### Crystals that contain nickel: elastic constant C12, entropy at 298 K, heat capacity at 300 K and basal-plane Drude plasma energy

I ran PBEsol calculations in VASP 6.6.1 for 11 crystals that contain nickel, and the table collects the resulting elastic constant C12, entropy at 298 K, heat capacity at 300 K and basal-plane Drude plasma energy.

```
crystal            C12 (GPa)  entropy at 298 K (J/(K·mol of atoms))  isobaric heat capacity at 300 K (J/(K·mol of atoms))  basal-plane Drude plasma energy (eV)
Al2Ni (P-3m1)          106.1                                  25.68                                                  23.1                                  6.29
Al3Ni2 (P-3m1)          93.7                                  23.59                                                  22.4                                  5.81
CaNi2Si2 (I4/mmm)       52.4                                  26.23                                                  23.0                                  5.42
AlNiCu (P3m1)          107.3                                  29.59                                                  23.7                                  5.37
Al2NiRu (P4/mmm)       140.1                                  24.64                                                  22.6                                  5.29
YNi2B2C (I4/mmm)       149.1                                  19.23                                                  19.2                                  4.83
NiSe (NiAs type)       130.0                                  36.17                                                  25.0                                  4.78
LuNi2Si2 (I4/mmm)       79.3                                  27.97                                                  22.8                                  4.63
NbNi3 (I4/mmm)         201.4                                  28.61                                                  23.8                                  4.57
TiAlNiRu (P4mm)        153.9                                  26.47                                                  23.1                                  4.28
Ni4Mo (I4/m)           185.9                                  27.90                                                  24.0                                  2.99
```

Of all the crystals in the table, Al2Ni has the highest basal-plane Drude plasma energy, 6.29 eV. The lowest basal-plane Drude plasma energy, 2.99 eV, belongs to Ni4Mo. Crystals with a higher elastic constant C12 mostly turn out to have a lower basal-plane Drude plasma energy. The tendency does not hold for AlNiCu compared with LuNi2Si2. Although the elastic constant C12 of AlNiCu is higher (107.3 GPa against 79.3 GPa), its basal-plane Drude plasma energy, 5.37 eV, is higher than the 4.63 eV of LuNi2Si2. Likewise, Al2Ni has a higher elastic constant C12 than CaNi2Si2 (106.1 GPa and 52.4 GPa), while the basal-plane Drude plasma energy of Al2Ni, 6.29 eV, is higher than the 5.42 eV of CaNi2Si2. On average, the basal-plane Drude plasma energy is 5.41 eV for the 5 crystals that contain aluminium and 4.54 eV for the rest.